# A survey of crystals of space group P4/mmm: computed c-axis product of resistivity and mean free path, elastic constant C11, c-axis Drude plasma energy and Young's modulus

The following table reports calculated values of the c-axis product of resistivity and mean free path, elastic constant C11, c-axis Drude plasma energy and Young's modulus for 17 crystals of space group P4/mmm, obtained at the PBE level in VASP.

| crystal | c-axis product of resistivity and mean free path (×10⁻¹⁶ Ω m²) | C11 (GPa) | c-axis Drude plasma energy (eV) | Young's modulus (GPa) |
|---|---|---|---|---|
| ZrHfGe2 | 36.29 | 176.4 | 2.594 | 126.51 |
| Al2RhIr | 20.71 | 310.4 | 4.531 | 250.11 |
| TiAl2Ag | 10.25 | 174.8 | 4.981 | 149.95 |
| Al2NiRh | 10.13 | 242.9 | 5.131 | 203.82 |
| ZrVC2 | 7.80 | 460.1 | 5.354 | 414.36 |
| TaAlCo2 | 8.50 | 303.5 | 5.421 | 235.29 |
| Fe2PdPt | 12.01 | 344.1 | 5.578 | 222.12 |
| NiAu | 6.63 | 172.8 | 5.772 | 83.48 |
| Zr2CN | 10.80 | 463.8 | 6.254 | 420.65 |
| Al2CuIr | 8.90 | 236.0 | 6.350 | 188.67 |
| In3Ni | 11.11 | 78.1 | 6.427 | 29.11 |
| Hf2CN | 10.78 | 502.1 | 6.658 | 461.09 |
| Al2CuRh | 7.74 | 207.3 | 6.920 | 171.19 |
| MnPd | 7.47 | 188.8 | 7.050 | 135.19 |
| PdPt | 4.50 | 313.2 | 7.080 | 160.37 |
| PdIr | 4.92 | 423.4 | 7.263 | 298.95 |
| ZnPd | 7.58 | 215.4 | 8.695 | 135.57 |

In most of these crystals a higher elastic constant C11 is matched by a higher Young's modulus, although this holds as a tendency rather than a rule. One pair that goes against it is PdPt and Al2NiRh. Although PdPt has the higher elastic constant C11, 313.2 GPa compared with 242.9 GPa, its Young's modulus of 160.37 GPa is lower than the 203.82 GPa of Al2NiRh.